The table lists longitudinal speed of sound, Debye temperature, Young's modulus and bulk modulus for 14 crystals that contain nitrogen. All values were calculated with MACE-MPA-0 in MACE 0.3.16.

```json
[
  {"crystal": "Ga5Sb3N2 (C2)", "longitudinal speed of sound (km/s)": 3.7, "elastic Debye temperature (K)": 230, "Young's modulus (GPa)": 56.08, "bulk modulus (GPa)": 54.0},
  {"crystal": "In6AsP2N3 (P3m1)", "longitudinal speed of sound (km/s)": 4.4, "elastic Debye temperature (K)": 263, "Young's modulus (GPa)": 72.17, "bulk modulus (GPa)": 74.8},
  {"crystal": "TaGaN2 (P3m1)", "longitudinal speed of sound (km/s)": 5.1, "elastic Debye temperature (K)": 338, "Young's modulus (GPa)": 137.87, "bulk modulus (GPa)": 171.4},
  {"crystal": "TiGeN2O (Cc)", "longitudinal speed of sound (km/s)": 5.5, "elastic Debye temperature (K)": 404, "Young's modulus (GPa)": 82.22, "bulk modulus (GPa)": 59.3},
  {"crystal": "Hf2VN3 (P2/m)", "longitudinal speed of sound (km/s)": 5.9, "elastic Debye temperature (K)": 476, "Young's modulus (GPa)": 298.00, "bulk modulus (GPa)": 239.6},
  {"crystal": "Hf3Si3N8 (R3)", "longitudinal speed of sound (km/s)": 5.9, "elastic Debye temperature (K)": 466, "Young's modulus (GPa)": 194.93, "bulk modulus (GPa)": 158.0},
  {"crystal": "YScIn2N4 (I-4m2)", "longitudinal speed of sound (km/s)": 6.6, "elastic Debye temperature (K)": 524, "Young's modulus (GPa)": 234.69, "bulk modulus (GPa)": 168.8},
  {"crystal": "Hf2NbC2N (P3m1)", "longitudinal speed of sound (km/s)": 6.7, "elastic Debye temperature (K)": 567, "Young's modulus (GPa)": 432.64, "bulk modulus (GPa)": 279.2},
  {"crystal": "Nb5C2N3 (R-3m)", "longitudinal speed of sound (km/s)": 7.1, "elastic Debye temperature (K)": 458, "Young's modulus (GPa)": 202.80, "bulk modulus (GPa)": 301.3},
  {"crystal": "AlGa5N6 (P31m)", "longitudinal speed of sound (km/s)": 7.3, "elastic Debye temperature (K)": 629, "Young's modulus (GPa)": 253.00, "bulk modulus (GPa)": 158.5},
  {"crystal": "ZrV4N5 (R-3m)", "longitudinal speed of sound (km/s)": 7.5, "elastic Debye temperature (K)": 603, "Young's modulus (GPa)": 249.81, "bulk modulus (GPa)": 243.5},
  {"crystal": "Zr6NbN7 (R-3m)", "longitudinal speed of sound (km/s)": 7.5, "elastic Debye temperature (K)": 584, "Young's modulus (GPa)": 306.64, "bulk modulus (GPa)": 256.5},
  {"crystal": "LuY3Si6N8O6 (Cm)", "longitudinal speed of sound (km/s)": 7.8, "elastic Debye temperature (K)": 638, "Young's modulus (GPa)": 233.39, "bulk modulus (GPa)": 167.5},
  {"crystal": "Sc2C3N6 (C2/m)", "longitudinal speed of sound (km/s)": 8.7, "elastic Debye temperature (K)": 641, "Young's modulus (GPa)": 138.22, "bulk modulus (GPa)": 141.8}
]
```

As a rule, the entries with a higher Debye temperature are also those with a higher longitudinal speed of sound. Hf2VN3 and Nb5C2N3 go against this: Hf2VN3 has the higher Debye temperature of the two (476 K against 458 K), yet its longitudinal speed of sound is lower, 5.9 km/s against 7.1 km/s. The Debye temperature is highest for Sc2C3N6 and lowest for Ga5Sb3N2, at 641 K and 230 K respectively.